**Calculated density, lattice parameter a and band gap for crystals of space group R3m that contain carbon**

The table below lists the density, lattice parameter a and band gap of 7 crystals of space group R3m that contain carbon, calculated with TPSS in VASP. The mean atomic mass was not a result of the calculations. It follows from the formula.

| crystal | density (g/cm³) | a (Å) | mean atomic mass (u) | band gap (eV) |
|---|---|---|---|---|
| ZrTa4W3C8 | 13.700 | 3.16 | 91 | 0.00 |
| ZrHf2AsC | 10.047 | 3.40 | 107 | 0.00 |
| SnC | 6.609 | 3.59 | 65 | 0.57 |
| ZrVCN | 6.541 | 3.12 | 42 | 0.00 |
| GeC | 5.687 | 3.27 | 42 | 1.89 |
| TiSiC2 | 3.518 | 3.19 | 25 | 1.27 |
| SiC | 3.204 | 3.08 | 20 | 1.92 |

The density and the band gap mostly moved in opposite directions: where the density was higher, the band gap was usually smaller. The trend did not hold for SnC and ZrVCN: SnC had the higher density (6.609 g/cm³, against 6.541 g/cm³ for ZrVCN), but its band gap, 0.57 eV, was larger than that of ZrVCN, 0.00 eV. Averaged over the 3 crystals that contain zirconium, the band gap was 0.00 eV. For the remaining crystals the mean was 1.41 eV. The band gap fell steadily along SiC 1.92 eV, GeC 1.89 eV, SnC 0.57 eV, a series in which one element was replaced by the next one down its group.